**Lattice parameter a and formation energy of crystals of space group P4/mmm that contain ruthenium: calculated values**

The table lists the calculated lattice parameter a and formation energy of 10 crystals of space group P4/mmm that contain ruthenium. All values were obtained with LDA in Quantum ESPRESSO.

<table>
<tr><th>crystal</th><th>a (Å)</th><th>formation energy (eV/atom)</th></tr>
<tr><td>Co2RuSi3</td><td>2.838</td><td>−0.5733</td></tr>
<tr><td>Al2NiRu</td><td>2.946</td><td>−0.6984</td></tr>
<tr><td>Ta3AlRu2</td><td>2.949</td><td>−0.2275</td></tr>
<tr><td>Nb3AlRu2</td><td>2.959</td><td>−0.1948</td></tr>
<tr><td>Ti2CuRu</td><td>3.033</td><td>−0.4041</td></tr>
<tr><td>Ti2RuMo</td><td>3.046</td><td>−0.4365</td></tr>
<tr><td>Ti2AlRu</td><td>3.083</td><td>−0.5179</td></tr>
<tr><td>NiRuSi4</td><td>3.816</td><td>−0.4317</td></tr>
<tr><td>NbIrRu2</td><td>3.840</td><td>−0.3317</td></tr>
<tr><td>La2TiRuO6</td><td>3.916</td><td>−3.0362</td></tr>
</table>

- La2TiRuO6 shows the largest lattice parameter a in the table, 3.916 Å. The smallest lattice parameter a, 2.838 Å, belongs to Co2RuSi3.
- Within this table, knowing the formation energy of a crystal does not indicate its lattice parameter a.
- The formation energy of Ti2RuMo, −0.4365 eV/atom, is close to that of NiRuSi4, −0.4317 eV/atom. Their lattice parameters a differ clearly: 3.046 Å against 3.816 Å.